For each of 14 point defects in crystals that contain indium, the table shows the change in volume per atom and distance to the site's neighbours. These are calculated values (MACE-MPA-0, MACE).

<table>
<tr><th>crystal</th><th>crystal structure</th><th>defect</th><th>change in volume (%)</th><th>mean distance to neighbours (Å)</th></tr>
<tr><td>In3Pd5</td><td>Pbam</td><td>16.7% Al</td><td>-2.4</td><td>2.86</td></tr>
<tr><td>InFe2Co4Sb</td><td>R-3m</td><td>Al-doped, cell of 32 atoms</td><td>-1.6</td><td>2.67</td></tr>
<tr><td>InSb</td><td>zinc blende</td><td>Au-doped, cell of 32 atoms</td><td>-1.3</td><td>2.70</td></tr>
<tr><td>InPt3</td><td>Cu3Au type</td><td>Ga-doped, cell of 32 atoms</td><td>-1.0</td><td>2.82</td></tr>
<tr><td>GaIn3P4</td><td>Amm2</td><td>Sn-doped, cell of 32 atoms</td><td>0.0</td><td>2.57</td></tr>
<tr><td>InAs</td><td>zinc blende</td><td>25% Mg</td><td>0.0</td><td>2.65</td></tr>
<tr><td>In5AsP4</td><td>I-4m2</td><td>20% Cd</td><td>0.3</td><td>2.62</td></tr>
<tr><td>Al2GaInN4</td><td>Pm</td><td>Ge-doped, cell of 32 atoms</td><td>0.4</td><td>1.92</td></tr>
<tr><td>Al5InN6</td><td>P3m1</td><td>C-doped, cell of 48 atoms</td><td>0.4</td><td>2.04</td></tr>
<tr><td>Hf3InN4</td><td>Pm-3m</td><td>O-doped, cell of 32 atoms</td><td>0.4</td><td>2.40</td></tr>
<tr><td>AlInSbAs</td><td>Pmm2</td><td>25% Ge</td><td>0.5</td><td>2.58</td></tr>
<tr><td>LaInPt</td><td>P-62m</td><td>11.1% Pb</td><td>0.6</td><td>3.29</td></tr>
<tr><td>InF3</td><td>R-3c</td><td>Pb-doped, −1.5% biaxial strain in the (0001) plane, cell of 32 atoms</td><td>2.3</td><td>2.29</td></tr>
<tr><td>Ga2In2SbAs3</td><td>R3m</td><td>25% Sn</td><td>4.4</td><td>2.87</td></tr>
</table>

The change in volume per atom does not follow the distance to the site's neighbours in any clear way. Of all entries, Ga2In2SbAs3 with 25% Sn has the largest change in volume per atom (4.4 %) and In3Pd5 with 16.7% Al the smallest change in volume per atom (-2.4 %).